The density and volume per atom of 11 elemental crystals were calculated with r2SCAN+rVV10 in VASP 6.6.1 and are gathered in the table that follows.

| crystal | structure | density (g/cm³) | volume per atom (Å³) |
|---|---|---|---|
| Os | hcp | 22.56 | 14.0 |
| Ir | fcc | 22.43 | 14.2 |
| Ir | bcc | 21.66 | 14.7 |
| Rh | hcp | 12.47 | 13.7 |
| Lu | hcp | 10.09 | 28.8 |
| Nb | hcp | 8.38 | 18.4 |
| Sn | I4/mmm | 7.31 | 27.0 |
| Te | P3_121 | 6.15 | 34.4 |
| Al | hcp | 2.82 | 15.9 |
| Rb | bcc | 1.50 | 94.3 |
| N | Pa-3 | 1.17 | 19.9 |

No crystal here exceeds Rb in volume per atom, and none falls below Rh, whose value of 13.7 Å³ compares with 94.3 Å³ for Rb. Crystals with a higher density tend to have a smaller volume per atom, though the trend is not strict.

Among the crystals that break the pattern are Lu and Al, where a higher density for Lu (10.09 g/cm³ against 2.82 g/cm³) goes with a larger volume per atom (28.8 Å³ against 15.9 Å³). The higher density of Lu comes entirely from its heavier atoms. Their mean mass of 175.0 u, compared with 27.0 u for Al, more than makes up for the larger volume each atom occupies.